Below are the calculated volume per atom and density of 15 crystals of space group P3m1. The calculations used rev-vdW-DF2 as implemented in VASP 6.6.1. The mean atomic mass in the table comes from the formula of each crystal rather than from the calculations.

| crystal | volume per atom (Å³) | density (g/cm³) | mean atomic mass (u) |
|---|---|---|---|
| AlGe2SbS5 | 20.512 | 4.09 | 50 |
| VGeSnC | 17.912 | 5.89 | 64 |
| Al2CuGeSe5 | 20.507 | 5.26 | 65 |
| NbSn4Se2S8 | 22.849 | 4.76 | 65 |
| BSb | 18.270 | 6.02 | 66 |
| ScGaGe2Se5 | 22.767 | 5.31 | 73 |
| GeSe | 25.931 | 4.85 | 76 |
| Al2In4Sb3N3 | 20.867 | 6.10 | 77 |
| W3MoSeS7 | 18.253 | 7.21 | 79 |
| Zr5TeSe8S | 25.292 | 5.46 | 83 |
| Pt3SeS5 | 18.557 | 8.20 | 92 |
| Ta4Ge3Sn4C5 | 18.450 | 8.31 | 92 |
| TaNbTe2S2 | 23.155 | 7.09 | 99 |
| Sn2TeSe3 | 27.430 | 6.07 | 100 |
| Pt3WSe7S | 20.865 | 8.98 | 113 |

In density, the table spans from AlGe2SbS5, at 4.09 g/cm³, up to Pt3WSe7S, at 8.98 g/cm³. As a rule, though not without exceptions, the mean atomic mass is higher for crystals whose density is higher. The tendency does not hold for VGeSnC and GeSe. Although the density of VGeSnC is higher (5.89 g/cm³ compared with 4.85 g/cm³), its mean atomic mass of 64 u is lower than the 76 u of GeSe. The lower density of GeSe compared with VGeSnC comes entirely from the space its atoms occupy. Its volume per atom is 25.931 Å³, while that of VGeSnC is 17.912 Å³, and this difference is large enough to offset the heavier atoms of GeSe. Separating the table into crystals that contain aluminium and those that do not gives mean densities of 5.15 g/cm³ for the 3 in the first group and 6.51 g/cm³ for the rest.